Below are 6 crystals of space group P6_322 that contain nitrogen. For each, mean nearest-neighbour distance, density of states near the Fermi level and lattice parameter c were calculated with PBE, using VASP.

| crystal | mean nearest-neighbour distance (Å) | DOS within 0.2 eV of the Fermi level (states/eV per atom) | c (Å) |
|---|---|---|---|
| Cd3N | 2.401 | 0.33 | 5.746 |
| Zr3N | 2.269 | 0.67 | 5.277 |
| Ni3N | 1.884 | 0.60 | 4.303 |
| Co3N | 1.872 | 1.23 | 4.329 |
| Mg3N | 2.183 | 0.42 | 5.142 |
| Fe3N | 1.904 | 0.79 | 4.311 |

Where the mean nearest-neighbour distance is larger, the lattice parameter c is mostly larger too. Ni3N does not follow this. Its mean nearest-neighbour distance is larger than that of Co3N, 1.884 Å against 1.872 Å. Yet its lattice parameter c is smaller: 4.303 Å against 4.329 Å.